How crystals of space group Pmmn compare in formation energy, volume per atom and maximum zone-centre phonon frequency without LO shift

Using UPET and PET-OMAD-S, we calculated the formation energy, volume per atom and maximum zone-centre phonon frequency without LO shift for 13 crystals of space group Pmmn, and the table shows the results. Unlike the other properties, the mean atomic mass needs no calculation beyond simple arithmetic, since it comes straight from the formula.

<table>
<tr><th>crystal</th><th>formation energy (eV/atom)</th><th>mean atomic mass (u)</th><th>volume per atom (Å³)</th><th>max. phonon at Γ, no LO shift (cm⁻¹)</th></tr>
<tr><td>Mg2CdWTe6</td><td>−0.09</td><td>111.05</td><td>31.74</td><td>279</td></tr>
<tr><td>CdSnSbI</td><td>−0.19</td><td>119.94</td><td>29.50</td><td>141</td></tr>
<tr><td>CdSnSbCl</td><td>−0.30</td><td>97.08</td><td>25.98</td><td>145</td></tr>
<tr><td>ScTaCdAs</td><td>−0.22</td><td>103.31</td><td>19.96</td><td>282</td></tr>
<tr><td>ScTaZnAs</td><td>−0.34</td><td>91.55</td><td>18.16</td><td>316</td></tr>
<tr><td>Zr3HfSi4</td><td>−0.62</td><td>70.56</td><td>17.54</td><td>366</td></tr>
<tr><td>ZrTiGe2</td><td>−0.61</td><td>71.09</td><td>17.21</td><td>297</td></tr>
<tr><td>HfTaSi2</td><td>−0.43</td><td>103.90</td><td>16.36</td><td>375</td></tr>
<tr><td>ZrTiSi2</td><td>−0.63</td><td>48.82</td><td>16.22</td><td>398</td></tr>
<tr><td>HfTa3Si4</td><td>−0.36</td><td>104.21</td><td>15.89</td><td>385</td></tr>
<tr><td>YScN2</td><td>−1.94</td><td>40.47</td><td>12.74</td><td>588</td></tr>
<tr><td>ZrTiC2</td><td>−0.87</td><td>40.78</td><td>11.34</td><td>680</td></tr>
<tr><td>HfTiC2</td><td>−0.92</td><td>62.59</td><td>11.12</td><td>684</td></tr>
</table>

No crystal in the table exceeds the volume per atom of Mg2CdWTe6, at 31.74 Å³, and none falls below that of HfTiC2, at 11.12 Å³. There is a clear tendency here for a higher maximum zone-centre phonon frequency without LO shift to come with a smaller volume per atom. The trend does not hold for Mg2CdWTe6 and CdSnSbI. With 279 cm⁻¹ against 141 cm⁻¹, Mg2CdWTe6 is the one whose maximum zone-centre phonon frequency without LO shift is higher, but its volume per atom is larger (31.74 Å³ against 29.50 Å³). Averaged over the 4 crystals that contain cadmium, the volume per atom is 26.80 Å³. Averaged over all the others, it is 15.18 Å³. In ZrTiC2 11.34 Å³, ZrTiSi2 16.22 Å³, ZrTiGe2 17.21 Å³, one element moves down its group while the rest stay the same, and each step raises the volume per atom. With 279 cm⁻¹ and 282 cm⁻¹, Mg2CdWTe6 and ScTaCdAs are almost twins in maximum zone-centre phonon frequency without LO shift. Their volume per atom is another matter: 31.74 Å³ for Mg2CdWTe6, 19.96 Å³ for ScTaCdAs.